We calculated the formation energy, elastic constant C13 and Debye temperature of 9 crystals that contain gold with SevenNet-0. The calculations were run in SevenNet 0.13.0, and the results are collected in the table below.

| crystal | structure | formation energy (eV/atom) | C13 (GPa) | elastic Debye temperature (K) |
|---|---|---|---|---|
| Ca2AuBrO2 | R-3m | -2.0844 | 35 | 244.6 |
| BaAl2AuGe | I4mm | -0.5810 | 44 | 185.0 |
| BaIn2AuGe | I4mm | -0.4995 | 34 | 114.9 |
| AlAuTe2 | P3m1 | -0.3004 | 37 | 126.5 |
| In7Au4Sb | R3m | -0.2214 | 43 | 92.4 |
| TiAu8 | I4/mmm | -0.1749 | 135 | 103.5 |
| In8Cu5Au3 | P-3m1 | -0.0861 | 56 | 155.0 |
| Cu5Au3Sb8 | P-3m1 | -0.0116 | 70 | 139.0 |
| Ag2AuSn | P3m1 | 0.0351 | 66 | 94.3 |

The formation energy and the elastic constant C13 tend to go together here. Where the formation energy is higher, the elastic constant C13 is mostly higher as well. AlAuTe2 and BaAl2AuGe show an exception. The formation energy is higher for AlAuTe2 (-0.3004 eV/atom, against -0.5810 eV/atom for BaAl2AuGe), yet the elastic constant C13 of AlAuTe2 is lower: 37 GPa against 44 GPa.